Calculated work function and density of states near the Fermi level for films with (001) faces

Using CP2K and the PBE method, we computed the work function and density of states near the Fermi level for 6 films with (001) faces, and the table gathers them in one place. The crystal structures used here had been relaxed beforehand with a different method, PBEsol.

| crystal | crystal structure | film | work function (eV) | DOS within 0.2 eV of the Fermi level (states/eV per atom) |
|---|---|---|---|---|
| Ta4GaSe8(001) | F-43m | 5.2 Å | 4.7 | 0.651 |
| Ni2AuSn(001) | Cmcm | 4.3 Å | 4.6 | 0.762 |
| WC(001) | Cmcm | 4.5 Å | 4.5 | 0.700 |
| Ni3Sn2Sb2(001) | C2/m | 5.1 Å | 4.3 | 0.573 |
| GaAu(001) | Pnma | 9.5 Å | 4.2 | 0.365 |
| ZrHfSi2(001) | P2_1/c | 12.2 Å | 3.2 | 0.589 |

There is a general tendency in the table for a larger work function to go along with a higher density of states near the Fermi level. One exception is Ta4GaSe8(001). Its work function of 4.7 eV is larger than the 4.6 eV of Ni2AuSn(001), but its density of states near the Fermi level, at 0.651 states/eV per atom, is lower than that of Ni2AuSn(001), at 0.762 states/eV per atom. The work function ranges from 3.2 eV for ZrHfSi2(001) up to 4.7 eV for Ta4GaSe8(001).